# Bulk modulus, mean nearest-neighbour distance and Young's modulus computed for a set of crystals of space group Cmmm

Using PET-OMAD-S in UPET 0.3.1, we computed the bulk modulus, mean nearest-neighbour distance and Young's modulus of 14 crystals of space group Cmmm. The table summarizes these results. The mean atomic mass is not a computed result. It follows directly from the chemical formula.

| crystal | bulk modulus (GPa) | mean atomic mass (u) | mean nearest-neighbour distance (Å) | Young's modulus (GPa) |
|---|---|---|---|---|
| Sc7GaN8 | 191.4 | 31.0 | 2.2077 | 356 |
| YSc7N8 | 195.6 | 32.2 | 2.2152 | 370 |
| MoTe2O9 | 130.0 | 41.3 | 1.9258 | 218 |
| SnSeO4 | 172.6 | 43.6 | 2.0371 | 140 |
| W2SeO9 | 162.8 | 49.2 | 1.8400 | 277 |
| WMoO4 | 277.1 | 57.3 | 1.9641 | 335 |
| ReWO6 | 182.7 | 58.3 | 1.8789 | 280 |
| HfWS4 | 111.6 | 81.8 | 2.4014 | 92 |
| Zr4ZnAg | 96.6 | 89.7 | 2.9502 | 71 |
| Cd4TeSeS2 | 67.2 | 90.0 | 2.7807 | 78 |
| Ti2TaMo3 | 184.0 | 94.1 | 2.6677 | 131 |
| Al3Pt5 | 209.3 | 132.0 | 2.6008 | 201 |
| ZrTa | 124.9 | 136.1 | 2.8913 | 51 |
| CaCuPt4 | 162.2 | 147.3 | 2.6565 | 179 |

YSc7N8 has the highest Young's modulus in the table, at 370 GPa. ZrTa has the lowest, at 51 GPa. Crystals with a higher Young's modulus tend to have a higher bulk modulus. The trend is not strict. An exception appears for MoTe2O9 and Ti2TaMo3. Their Young's moduli are 218 GPa and 131 GPa, so the Young's modulus of MoTe2O9 is higher. Their bulk moduli are 130.0 GPa and 184.0 GPa, so the bulk modulus of MoTe2O9 is lower.